## Values of density, lattice parameter b and effective hole mass for crystals of space group P2/m that contain sulfur

The table lists the density, lattice parameter b and effective hole mass of 8 crystals of space group P2/m that contain sulfur, calculated with PBE+D3(BJ) in VASP. Mean atomic masses are derived from the formulas, not from the calculations.

| crystal | density (g/cm³) | mean atomic mass (u) | b (Å) | hole mass (mₑ) |
|---|---|---|---|---|
| W2Se3S | 9.1 | 106 | 3.25 | 0.8 |
| W2SeS3 | 8.3 | 90 | 3.19 | 0.7 |
| ZrHf3S8 | 5.7 | 74 | 3.61 | 0.7 |
| Hf2PtSnS8 | 6.1 | 77 | 3.60 | 0.6 |
| ZrHfS4 | 5.1 | 66 | 3.62 | 0.6 |
| ZrHf2TiS8 | 5.0 | 63 | 3.56 | 0.6 |
| PtSnS4 | 6.1 | 74 | 3.63 | 0.5 |
| Bi4Se3S3 | 7.2 | 117 | 4.08 | 0.2 |

Extremes of lattice parameter b: maximum 4.08 Å (Bi4Se3S3), minimum 3.19 Å (W2SeS3). The table shows a broad inverse relation between effective hole mass and lattice parameter b: a larger effective hole mass usually accompanies a smaller lattice parameter b. An exception is ZrHf3S8: its effective hole mass is larger than that of ZrHf2TiS8 (0.7 mₑ against 0.6 mₑ), yet its lattice parameter b is larger (3.61 Å against 3.56 Å).